PBEsol calculations in VASP 6.6.1 supply the formation energies for the 17 crystals that contain zirconium of this table. The column of mean atomic mass is taken from the formula of each crystal.

| crystal | structure | mean atomic mass (u) | formation energy (eV/atom) |
|---|---|---|---|
| MgZrH6 | R-3m | 15 | -0.26 |
| ZrTiV2O8 | Cm | 31 | -2.84 |
| SrSc2ZrO6 | P4/mmm | 36 | -2.98 |
| Zr3TiO8 | Amm2 | 37 | -3.39 |
| ZrTiVN3 | I4mm | 39 | -1.62 |
| LaZrC4 | C2/m | 46 | -0.14 |
| Zr5TiN6 | Pmmm | 49 | -1.94 |
| Zr2NbCN2 | Cm | 53 | -1.07 |
| ZrHfO4 | I4_1/amd | 56 | -3.57 |
| ZrHfO4 | P2/c | 56 | -3.58 |
| ZrHf3O8 | P2_1 | 63 | -3.65 |
| Zr2Ti2SiGe | C2/m | 63 | -0.70 |
| ZrHf3Ti4Si8 | Pm | 65 | -0.87 |
| ZrFe6Ge6 | P6/mmm | 66 | -0.35 |
| ZrHf2AsC | R3m | 107 | -0.68 |
| ZrTaPt2Te8 | P2/m | 140 | -0.35 |
| ZrHfPt4 | F-43m | 175 | -0.83 |

Of the crystals listed, LaZrC4 has the highest formation energy, at -0.14 eV/atom, and ZrHf3O8 the lowest, at -3.65 eV/atom. In this table, the mean atomic mass and the formation energy show no clear relation. Crystals that contain oxygen, 6 in number, average -3.33 eV/atom in formation energy. The remaining ones average -0.80 eV/atom.